The following table contains calculated values of density and volume per atom for 14 crystals that contain cadmium. The calculations were carried out in LAMMPS 22 Jul 2025 with Stillinger-Weber. These results do not indicate whether each crystal can be made. Some of the crystals have so far been described only on paper.

| crystal | structure | density (g/cm³) | volume per atom (Å³) |
|---|---|---|---|
| CdHg3Te4 | P-4m2 | 7.527 | 33.8 |
| ZnCd2Hg3Te6 | P1 | 6.984 | 32.8 |
| Cd3HgTe3Se | Cm | 6.421 | 32.3 |
| Cd3HgTe4 | R3m | 6.416 | 33.9 |
| Cd3HgTe3S | P3m1 | 6.290 | 31.4 |
| CdTe | P6_3mc | 5.864 | 34.0 |
| Cd5TeSe4 | Imm2 | 5.786 | 28.9 |
| Cd8Te6SeS | Pmm2 | 5.782 | 31.9 |
| Cd7Te5SeS | Cm | 5.764 | 31.6 |
| Cd3Se2S | Cmc2_1 | 5.466 | 26.7 |
| ZnCd3Se3S | Amm2 | 5.446 | 25.6 |
| Zn2Cd2Se3S | Fmm2 | 5.318 | 24.4 |
| Zn3CdTe2S2 | Amm2 | 5.159 | 25.3 |
| Zn5Cd2HgS8 | Pm | 4.838 | 21.6 |

The volume per atom ranges from 21.6 Å³ for Zn5Cd2HgS8 to 34.0 Å³ for CdTe. When the crystals are compared in pairs, the one with the higher density usually also has the larger volume per atom. An exception to this tendency is formed by ZnCd2Hg3Te6 and CdTe. The density of ZnCd2Hg3Te6 is higher (6.984 g/cm³ against 5.864 g/cm³), yet its volume per atom (32.8 Å³) is smaller than that of CdTe (34.0 Å³). The density of a crystal is obtained by dividing the mean atomic mass by the volume per atom. If the mass is given in u and the volume in Å³, the result is multiplied by 1.6605 to get g/cm³. When the mean volume per atom is taken separately, 31.6 Å³ is obtained for the 10 crystals that contain tellurium and 24.6 Å³ for the others.